Calculated maximum gap near the Fermi level, outward shift of the neighbours, maximum shift of a host atom and defect formation energy of point defects in crystals that contain germanium

This table holds calculated maximum gap near the Fermi level, outward shift of the neighbours, maximum shift of a host atom and defect formation energy for 8 point defects in crystals that contain germanium. The method is PBEsol, the program GPAW.

```
crystal,crystal structure,defect,max. gap near the Fermi level (eV),mean outward shift of neighbours (Å),max. shift of a host atom (Å),defect formation energy (eV)
GeTe,R3m,"Te vacancy, +1% biaxial strain in the (0001) plane, cell of 31 atoms",0.320,-0.2,0.69,2.057
K2GeF6,P-3m1,"F vacancy, cell of 26 atoms",3.387,-0.1,0.20,4.906
Ge3TeSeS,Cm,"Se-on-Te antisite, cell of 24 atoms",0.270,-0.1,0.15,-0.296
SiGe7,C2/m,"Si-on-Ge antisite (site 5 of 5), cell of 32 atoms",0.219,0.0,0.04,-0.045
SiGe,Pmma,"Ge-on-Si antisite, −1.2% biaxial strain in the (100) plane, cell of 32 atoms",0.259,0.0,0.04,-0.014
Ge6TeSe5,Cm,"Ge vacancy (site 3 of 4), cell of 35 atoms",0.306,0.1,0.22,0.684
SiGeO4,P-42_1m,"Ge-on-Si antisite, cell of 24 atoms",2.758,0.1,0.08,3.006
Ti4PdPt3Ge4,P-43m,"Pd-on-Ge antisite, cell of 24 atoms",0.249,0.1,0.09,2.559
```

- As a rule, where the maximum gap near the Fermi level is larger, the defect formation energy is higher too.
- Exceptions exist. For the Se-on-Te antisite in Ge3TeSeS, the maximum gap near the Fermi level is 0.270 eV and the defect formation energy −0.296 eV, for the Pd-on-Ge antisite in Ti4PdPt3Ge4 they are 0.249 eV and 2.559 eV, so the maximum gap near the Fermi level of the Se-on-Te antisite in Ge3TeSeS is larger while its defect formation energy is lower.
- At 3.387 eV, the maximum gap near the Fermi level of the F vacancy in K2GeF6 is the largest in the table. At 0.219 eV, that of the Si-on-Ge antisite in SiGe7 is the smallest.

Each defect is neutral, and its energy counts atoms as exchanged with the pure elements.